## Crystals of space group C2: minimum direct gaps

We ran HSE06@PBE calculations in GPAW on 13 crystals of space group C2, and the table shows the resulting minimum direct gaps. The geometries were taken from an earlier relaxation with PBEsol. The mean atomic mass is included for reference and is fixed by the formula, not by any calculation.

| crystal | mean atomic mass (u) | minimum direct gap (eV) |
|---|---|---|
| ZnCdBi4Se8 | 117.5 | 0.8 |
| Sb4Te3Se3 | 110.7 | 1.0 |
| Ag6HS2Cl | 74.8 | 2.4 |
| Si4Sn | 46.2 | 1.6 |
| NaLiTa2Ge2O10 | 43.6 | 5.3 |
| Si4Ge | 37.0 | 1.8 |
| Si3PbO8 | 35.0 | 3.7 |
| GeO2 | 34.9 | 5.5 |
| Si3GeC2 | 30.2 | 1.0 |
| Si4C | 24.9 | 1.1 |
| SiO2 | 20.0 | 7.5 |
| GeC3O8 | 19.7 | 6.0 |
| CO2 | 14.7 | 10.1 |

As a rule of thumb for this table, a higher mean atomic mass goes along with a smaller minimum direct gap, though not in every case. NaLiTa2Ge2O10 and Si4C break the pattern: NaLiTa2Ge2O10 has the higher mean atomic mass of the two (43.6 u versus 24.9 u), and still its minimum direct gap (5.3 eV) is larger than that of Si4C (1.1 eV). If we separate out the 6 crystals that contain oxygen, their mean minimum direct gap is 6.3 eV, against 1.4 eV for the remainder of the table.